# Nitrogen interstitials: calculated defect formation energy and maximum shift of a host atom

Table 1 lists the defect formation energy and maximum shift of a host atom of 13 nitrogen interstitials. I calculated all values with SevenNet-0 in SevenNet.

```
crystal   crystal structure                                                                      defect  defect formation energy (eV)  max. shift of a host atom (Å)
Ge3N4                P6_3/m                                            N interstitial, cell of 29 atoms                         3.933                            0.5
Al2Cu                 P-3m1                                            N interstitial, cell of 28 atoms                        -0.677                            0.1
TaNbP4                   Cm                                            N interstitial, cell of 37 atoms                         1.417                            0.1
ScBe5                P6/mmm                                            N interstitial, cell of 37 atoms                        -0.813                            0.3
Hf2SnC             P6_3/mmc                                            N interstitial, cell of 33 atoms                        -0.212                            0.4
In2Ni3S2               R-3m                                            N interstitial, cell of 29 atoms                         2.099                            0.3
HfC               rock salt                                            N interstitial, cell of 55 atoms                         1.876                            0.6
Mg14SiSb              P-6m2                                            N interstitial, cell of 33 atoms                        -1.437                            0.1
NbN               NiAs type                                            N interstitial, cell of 37 atoms                         3.905                            0.6
AlFe2Co              P4/mmm                                            N interstitial, cell of 33 atoms                        -0.543                            0.1
InAlN2                 P3m1  N interstitial, +1.5% biaxial strain in the (0001) plane, cell of 37 atoms                         1.425                            0.6
LiC6                 P6/mmm                                            N interstitial, cell of 43 atoms                         5.032                            0.6
Si3N4                 I-43d                                            N interstitial, cell of 29 atoms                         4.426                            0.7
```

I observe a general tendency for the defect formation energy to be higher in crystals whose maximum shift of a host atom is larger, with some exceptions. An exception is the N interstitial in ScBe5: its maximum shift of a host atom of 0.3 Å is larger than that of the N interstitial in TaNbP4 (0.1 Å), but its defect formation energy is lower, -0.813 eV compared with 1.417 eV. A further exception is found for the N interstitial in HfC and the N interstitial in Ge3N4: the N interstitial in HfC has the larger maximum shift of a host atom (0.6 Å against 0.5 Å), yet its defect formation energy of 1.876 eV is lower than the 3.933 eV of the N interstitial in Ge3N4.

Defect energies are for neutral defects, with atoms taken from or returned to the pure elements.